Ionisation energy, minimum direct gap and electron affinity of films that contain lithium

The table lists the ionisation energy, minimum direct gap and electron affinity of 6 films that contain lithium, all calculated with r2SCAN+D3(BJ) in GPAW 26.7.0. The atoms sit where a prior PBE relaxation put them.

| crystal | crystal structure | film | ionisation energy (eV) | minimum direct gap (eV) | electron affinity (eV) |
|---|---|---|---|---|---|
| Li2InCuP2(001) | – | 7 Å, Li at the surface | 3.521 | 1.00 | 2.6 |
| LiBeAs(100) | P4/nmm | 5.6 Å | 4.428 | 1.03 | 3.6 |
| LiGaSe2(11-20) | R3m | 4.1 Å | 6.561 | 3.05 | 3.5 |
| NaLiC2(100) | Imm2 | 8.1 Å | 4.848 | 4.00 | 0.8 |
| LiI(110) | rock salt | 8.5 Å | 6.291 | 4.50 | 1.8 |
| Li2CO3(001) | C2/c | 5.8 Å | 6.330 | 5.85 | 0.6 |

The highest ionisation energy belongs to LiGaSe2(11-20), at 6.561 eV, and the lowest ionisation energy to Li2InCuP2(001), at 3.521 eV. On the whole, the crystals with a larger minimum direct gap are also the ones with a higher ionisation energy. Compare LiI(110) and LiGaSe2(11-20). The minimum direct gap of LiI(110) is larger (4.50 eV against 3.05 eV), but its ionisation energy is lower (6.291 eV against 6.561 eV).